Here we summarize PBEsol calculations in VASP 6.6.1 of the lattice thermal conductivity at 300 K, elastic constant C12 and elastic constant C11 for 11 crystals of space group P3m1.

| crystal | lattice thermal conductivity at 300 K (W/(m K)) | C12 (GPa) | C11 (GPa) |
|---|---|---|---|
| Al3Ga2InSb6 | 12 | 35.66 | 89 |
| ScAlP2 | 8 | 55.41 | 102 |
| MgZn2SeS2 | 13 | 48.39 | 107 |
| SrMg2AsP | 6 | 33.07 | 108 |
| Zn2CdS3 | 11 | 50.22 | 110 |
| AlIn3P4 | 31 | 51.07 | 119 |
| GaAlAs2 | 32 | 47.74 | 130 |
| CuSbS2 | 2 | 54.17 | 132 |
| Al4AsP3 | 42 | 58.32 | 146 |
| MgZn2O3 | 35 | 108.84 | 216 |
| AlBPN | 197 | 85.33 | 369 |

If you sort the crystals by elastic constant C12, the elastic constant C11 mostly increases along with it, though a few crystals break the pattern. One exception is ScAlP2, with an elastic constant C12 of 55.41 GPa and an elastic constant C11 of 102 GPa, compared with GaAlAs2, with an elastic constant C12 of 47.74 GPa and an elastic constant C11 of 130 GPa. Its elastic constant C12 is higher, but its elastic constant C11 is lower.